Substitution energy and maximum gap near the Fermi level across a set of point defects in crystals that contain indium

Using Quantum ESPRESSO with LDA, the substitution energy and maximum gap near the Fermi level were calculated for 10 point defects in crystals that contain indium, and the results are collected in the table below.

| crystal | crystal structure | defect | substitution energy (eV) | max. gap near the Fermi level (eV) |
|---|---|---|---|---|
| Sc2AlInN4 | P2/m | Sr-doped, −0.5% biaxial strain in the (001) plane, cell of 32 atoms | 5.8 | 0.94 |
| AlGa2InO6 | R3 | Cd-doped, cell of 40 atoms | 3.2 | 2.70 |
| GaInN2 | P3m1 | Pb-doped, cell of 36 atoms | 2.3 | 0.23 |
| InAlN2 | P3m1 | Ga-doped, cell of 36 atoms | 1.7 | 1.05 |
| InPS4 | I-4 | Sn-doped, cell of 30 atoms | 1.5 | 2.10 |
| GaInO3 | P6_3/mmc | Sn-doped, cell of 30 atoms | 0.9 | 1.54 |
| GaIn2AsP2 | P3m1 | Zn-doped, cell of 24 atoms | 0.8 | 0.46 |
| In5BN6 | P31m | Sn-doped, cell of 36 atoms | 0.6 | 0.25 |
| InAlSb2 | R3m | Cd-doped, cell of 28 atoms | 0.6 | 0.35 |
| GaIn3O6 | R3 | Si-doped, cell of 40 atoms | −1.4 | 1.40 |

Comparing the maximum gap near the Fermi level with the substitution energy does not show a clear pattern in this table. The energies of the defects are for the neutral case, where atoms are exchanged with the pure elements.